# Crystals of the CsCl type: lattice parameter a and maximum atomic spin moment

Here we compare 12 crystals of the CsCl type by their lattice parameter a and maximum atomic spin moment. All values come from calculations with PBE in SIESTA.

| crystal | a (Å) | max. spin moment of an atom (μB) |
|---|---|---|
| NiCu | 2.84 | 0.089 |
| MnCd | 3.29 | 3.850 |
| MnAg | 3.22 | 4.140 |
| TiCu | 3.08 | 0.744 |
| AlCo | 2.86 | 0.000 |
| NbCo | 3.09 | 1.472 |
| NiPd | 2.99 | 0.843 |
| FeRu | 2.97 | 2.724 |
| IrRu | 3.09 | 0.637 |
| AlFe | 2.88 | 0.777 |
| TaCo | 3.08 | 1.463 |
| MnGa | 3.08 | 3.198 |

The lattice parameter a ranges from 2.84 Å for NiCu to 3.29 Å for MnCd. In most cases, a crystal with a larger lattice parameter a also shows a larger maximum atomic spin moment. The tendency does not hold for IrRu and FeRu. Although IrRu has a larger lattice parameter a (3.09 Å against 2.97 Å), its maximum atomic spin moment is smaller than that of FeRu (0.637 μB against 2.724 μB). Crystals that contain manganese, 3 in this table, reach a mean lattice parameter a of 3.20 Å, while the others average 2.99 Å. A similar lattice parameter a, 3.09 Å for NbCo and 3.08 Å for MnGa, does not bring a similar maximum atomic spin moment. The values are 1.472 μB and 3.198 μB.